**Density and volume per atom of crystals of space group Pmmm**

The table covers 9 crystals of space group Pmmm. Its columns give the density and volume per atom, computed with PBE in the unnamed plane-wave code. The mean atomic mass is not a calculated result. It follows directly from the formula.

```
crystal    density (g/cm³)  volume per atom (Å³)  mean atomic mass (u)
I                    3.780                  55.8                   127
SrSb2H               3.678                  37.5                    83
Al2Tl                3.843                  37.2                    86
GeSbTe3              6.203                  30.9                   115
Lu3Pb3As2           10.529                  25.6                   162
CuSnO                5.464                  20.1                    66
Zn2SbO3              4.620                  18.0                    50
TiMo3Ge8             8.148                  15.6                    76
HfC4                 7.696                   9.8                    45
```

Here density and volume per atom mostly move in opposite directions. A higher density usually comes with a smaller volume per atom. GeSbTe3 is an exception. Its density is higher than that of Zn2SbO3 (6.203 g/cm³ against 4.620 g/cm³). Yet its volume per atom is larger: 30.9 Å³ against 18.0 Å³. GeSbTe3 is the denser crystal, though its volume per atom is larger. That comes down to atomic mass. The average is 115 u for GeSbTe3 and 50 u for Zn2SbO3. Mass divided by volume per atom gives the density. Lu3Pb3As2 has the highest density in the table, at 10.529 g/cm³. SrSb2H has the lowest density, at 3.678 g/cm³.